### Formation energy and mean nearest-neighbour distance computed for crystals that contain oxygen

Listed below are 9 crystals that contain oxygen with their formation energy and mean nearest-neighbour distance, as calculated with MACE-MPA-0 in MACE. The mean atomic mass listed for each crystal followed from its formula and was not computed.

\begin{tabular}{lrrr}
\hline
crystal & formation energy (eV/atom) & mean nearest-neighbour distance (Å) & mean atomic mass (u) \\
\hline
BaCaSO (Cmcm) & -2.286 & 2.529 & 56.37 \\
YClO (P4/nmm) & -3.204 & 2.475 & 46.79 \\
Cs2SiSnO4 (P-3m1) & -1.237 & 2.409 & 59.58 \\
BaZr2PbO6 (Amm2) & -2.981 & 2.192 & 62.30 \\
ZrSn3O8 (P2) & -2.209 & 2.066 & 47.95 \\
Zr2HfTiO8 (I-42m) & -3.466 & 1.998 & 44.73 \\
Sc2AlRuO6 (I4/m) & -2.527 & 1.938 & 31.40 \\
RbAlSiO4 (P6\_3) & -2.941 & 1.862 & 29.22 \\
SiO2 (P1) & -2.942 & 1.628 & 20.03 \\
\hline
\end{tabular}

No crystal in the table exceeded BaCaSO in mean nearest-neighbour distance, which came to 2.529 Å, and none fell below SiO2, at 1.628 Å. The crystals with the larger mean nearest-neighbour distance generally also had the higher mean atomic mass. An exception was BaCaSO: its mean nearest-neighbour distance of 2.529 Å was larger than the 2.192 Å of BaZr2PbO6, yet its mean atomic mass, 56.37 u, was lower than that of BaZr2PbO6, 62.30 u.